# Formation energy, mean nearest-neighbour distance and density of crystals that contain tungsten

This table gives formation energy, mean nearest-neighbour distance and density for 10 crystals that contain tungsten. The values are not measured. They were calculated with PBE+D3(BJ), using the unnamed plane-wave code. Unlike the other columns, the mean atomic mass is fixed by the formula and needs no calculation.

| crystal | formation energy (eV/atom) | mean nearest-neighbour distance (Å) | mean atomic mass (u) | density (g/cm³) |
|---|---|---|---|---|
| TaWMo2S8 (Imm2) | -1.037 | 2.412 | 67.8 | 6.4 |
| NbWMo2S8 (Imm2) | -1.036 | 2.410 | 60.4 | 5.7 |
| Nb3WSe2S6 (P3m1) | -1.022 | 2.472 | 67.7 | 5.9 |
| VWMo2S8 (Imm2) | -0.996 | 2.377 | 56.9 | 5.5 |
| W4Se3S5 (P3m1) | -0.801 | 2.451 | 94.4 | 8.6 |
| NbW3Se6S2 (Cm) | -0.720 | 2.480 | 98.5 | 8.4 |
| TaW3Se6S2 (P3m1) | -0.700 | 2.507 | 105.9 | 9.0 |
| Re2W2Se5S3 (P3m1) | -0.459 | 2.476 | 102.6 | 9.2 |
| Re3WSe2S6 (P3m1) | -0.447 | 2.414 | 91.1 | 8.5 |
| WSe3 (P6/mmm) | 0.263 | 2.459 | 105.2 | 5.5 |

Of all crystals in the table, TaW3Se6S2 has the largest mean nearest-neighbour distance and VWMo2S8 the smallest. In general, the mean atomic mass is higher where the mean nearest-neighbour distance is larger, although there are exceptions.

The tendency does not hold for Nb3WSe2S6 and W4Se3S5. For Nb3WSe2S6, the mean nearest-neighbour distance is 2.472 Å and the mean atomic mass is 67.7 u. For W4Se3S5, they are 2.451 Å and 94.4 u. So Nb3WSe2S6 has the larger mean nearest-neighbour distance but the lower mean atomic mass. Consider the series VWMo2S8 2.377 Å, NbWMo2S8 2.410 Å, TaWMo2S8 2.412 Å. One element is replaced by the next one down the same group, and each time the mean nearest-neighbour distance increases.